## Table: band gaps of crystals that contain gallium

Calculations with HSE06 in VASP 6.6.1 gave the band gaps listed here. The table holds 9 crystals that contain gallium. Before these calculations, the structures had been relaxed with r2SCAN. Unlike the other columns, the mean atomic mass is not computed. The formula gives it.

| crystal | structure | band gap (eV) | mean atomic mass (u) |
|---|---|---|---|
| Sc3GaO6 | R3 | 6.1 | 30.06 |
| Al4GaP5 | I-4 | 2.3 | 33.25 |
| AlGaAsP | Cm | 2.2 | 50.65 |
| AlGa6As5P2 | R3m | 1.7 | 62.99 |
| Sc2GaInSe6 | R3 | 1.7 | 74.83 |
| AlGa3SbAsP2 | Cm | 1.3 | 61.85 |
| AlGaTe2 | I4/mcm | 0.8 | 87.98 |
| GaIn5N6 | P-6m2 | 0.7 | 60.66 |
| GaAs | rock salt | 0.0 | 72.32 |

As a rule, a higher mean atomic mass comes with a smaller band gap. The rule is not strict. Compare Sc2GaInSe6 with GaIn5N6. Sc2GaInSe6 has the higher mean atomic mass: 74.83 u against 60.66 u. Its band gap is larger, though: 1.7 eV against 0.7 eV. AlGaTe2 versus GaAs is likewise an exception. Mean atomic mass: 87.98 u for AlGaTe2, 72.32 u for GaAs. So AlGaTe2 has the higher mean atomic mass. Band gap: 0.8 eV for AlGaTe2, 0.0 eV for GaAs. So its band gap is larger.